The maximum zone-centre phonon frequency without LO shift and density given here for 12 crystals that contain zinc are results of MACE-MPA-0 calculations carried out with MACE. Values of the mean atomic mass derive from the formula rather than from the calculations.

```
crystal,structure,mean atomic mass (u),"max. phonon at Γ, no LO shift (cm⁻¹)",density (g/cm³)
ZnSn2S3,P3m1,66,296,3.64
Zn3HgS4,P3m1,66,315,5.00
MgZn4CdTe6,C2,97,238,5.08
ZnCr2O4,spinel,33,610,5.10
Zn2TeSe,P-4m2,84,179,5.24
Zn2HgS3,I2_12_12_1,71,297,5.90
ZnSnBiP,Pmm2,106,287,6.15
Nd2TiZnO6,P4/mmm,50,682,6.76
La2ZnNiSb4,P-4m2,111,172,7.27
Zn2AuSbO4,P2/m,64,451,7.29
GdZn,CsCl type,111,117,7.85
V3Zn8Pt,P4/mmm,73,250,8.43
```

The mean atomic mass mostly decreases as the maximum zone-centre phonon frequency without LO shift increases. An exception is ZnSnBiP: its maximum zone-centre phonon frequency without LO shift is higher than that of Zn2TeSe (287 cm⁻¹ against 179 cm⁻¹), yet its mean atomic mass is higher (106 u against 84 u). The maximum zone-centre phonon frequency without LO shift ranges from 117 cm⁻¹ for GdZn to 682 cm⁻¹ for Nd2TiZnO6. The 3 crystals that contain oxygen have a mean maximum zone-centre phonon frequency without LO shift of 581 cm⁻¹, the others one of 239 cm⁻¹.